### Calculated electron affinity, ionisation energy and minimum direct gap of films that contain indium

The electron affinity, ionisation energy and minimum direct gap of 10 films that contain indium are listed below. They were computed with VASP 6.6.1, using HSE06. The crystal structures had been relaxed with PBEsol before these calculations.

```
crystal          crystal structure                     film  electron affinity (eV)  ionisation energy (eV)  minimum direct gap (eV)
YInTeSe(11-20)                 R3m                    6.3 Å                    2.89                   4.582                    1.859
GaInSb2(11-20)                P3m1                    4.5 Å                    3.55                   5.446                    1.896
GaIn2As3(100)                I-4m2                    8.4 Å                    3.69                   5.257                    1.564
AlGaInP3(11-20)               P3m1                    7.9 Å                    3.88                   5.908                    2.315
GaInAs2(11-20)                P3m1                    8.3 Å                    3.56                   5.495                    1.933
In2AsP(11-20)                  R3m                   10.6 Å                    3.86                   5.383                    1.601
InN(110)               zinc blende                    7.1 Å                    4.53                   5.913                    1.378
Sc2InN3(001)                     –  10 Å, Sc at the surface                    2.57                   4.193                    1.625
InTe(110)                     C2/m                   16.6 Å                    4.90                   5.439                    0.948
YScIn2N4(010)                    –    9 Å, Y at the surface                    1.73                   4.012                    2.921
```

The table shows a link between the two properties. A higher ionisation energy mostly comes with a larger electron affinity. The tendency fails for GaInSb2(11-20) and GaIn2As3(100). Of the two, GaInSb2(11-20) has the higher ionisation energy, with 5.446 eV against 5.257 eV. But the electron affinity of GaInSb2(11-20) is smaller: 3.55 eV against 3.69 eV.

The tendency also fails for AlGaInP3(11-20) and InTe(110). Of the two, AlGaInP3(11-20) has the higher ionisation energy, 5.908 eV against 5.439 eV. Even so, its electron affinity of 3.88 eV is smaller than the value of 4.90 eV for InTe(110). Of all crystals in the table, InN(110) has the highest ionisation energy, at 5.913 eV. The lowest ionisation energy belongs to YScIn2N4(010), at 4.012 eV. Among the crystals, 3 contain nitrogen. Their mean ionisation energy is 4.706 eV, against 5.359 eV for the rest.